Listed below are 11 crystals of space group P3m1 that contain hydrogen together with their lattice parameter c and elastic constant C11. All values were obtained from PET-OMAD-S calculations performed in UPET.

```
crystal,c (Å),C11 (GPa)
BaGaGeH,5.1147,104.5
SrGaSiH,4.8300,133.0
SrAlGeH,4.8353,130.9
RbGaSbH,6.2315,64.9
BaAlGeH,5.1067,114.7
BaAlSiH,5.0815,119.2
SrAlSnH,4.9192,104.8
CaGaSiH,4.6241,140.1
AlGePbH,4.9463,53.6
CaGeBH,4.4859,240.1
SrGaSnH,4.9890,99.9
```

Values of the elastic constant C11 lie between 53.6 GPa, for AlGePbH, and 240.1 GPa, for CaGeBH. The lattice parameter c and the elastic constant C11 broadly move in opposite directions: where the lattice parameter c is larger, the elastic constant C11 is usually lower. BaGaGeH and AlGePbH run against the tendency: with a lattice parameter c of 5.1147 Å against 4.9463 Å, BaGaGeH has the larger lattice parameter c, whereas its elastic constant C11, 104.5 GPa against 53.6 GPa, is higher.